### Calculated lattice parameter a and density of crystals of space group F-43m that contain germanium

The table lists the calculated lattice parameter a and density of 13 crystals of space group F-43m that contain germanium, obtained with PBE in VASP 6.6.1. Mean atomic mass is fixed by the formula and needs no calculation.

```
crystal  a (Å)  mean atomic mass (u)  density (g/cm³)
Ge2Sn    6.733                    88             5.75
WSiGe4   7.525                    84             7.83
SiGe5    7.810                    65             5.46
Ti2Ge    9.168                    56             2.90
GeBiO4   6.656                    58             7.78
PtSiGe4  7.691                    86             7.50
GeSb4Se  8.725                   106             6.39
ZrHfGe4  7.677                    93             8.22
Ta4IrGe  7.597                   165            14.98
PdGeF4   6.567                    43             5.98
ZrMoGe4  7.547                    80             7.38
CoGeF4   6.507                    35             5.00
Li4TmGe  7.570                    45             4.12
```

Crystals with a higher mean atomic mass generally have a higher density. The tendency does not hold for Ge2Sn and GeBiO4: the mean atomic mass of Ge2Sn is higher (88 u against 58 u), while its density is lower (5.75 g/cm³ against 7.78 g/cm³).

More room per atom, 25.39 Å³ in Ge2Sn against 12.29 Å³ in GeBiO4, accounts for the lower density of Ge2Sn, despite its heavier atoms. The comparison of GeSb4Se with WSiGe4 also runs counter to the tendency. The mean atomic mass of GeSb4Se is higher (106 u against 84 u), while its density (6.39 g/cm³) is lower than that of WSiGe4 (7.83 g/cm³). GeSb4Se is less dense than WSiGe4 despite its heavier atoms, because they take up more room, with a volume per atom of 27.67 Å³ against 17.76 Å³. The highest density, 14.98 g/cm³, belongs to Ta4IrGe, the lowest, 2.90 g/cm³, to Ti2Ge.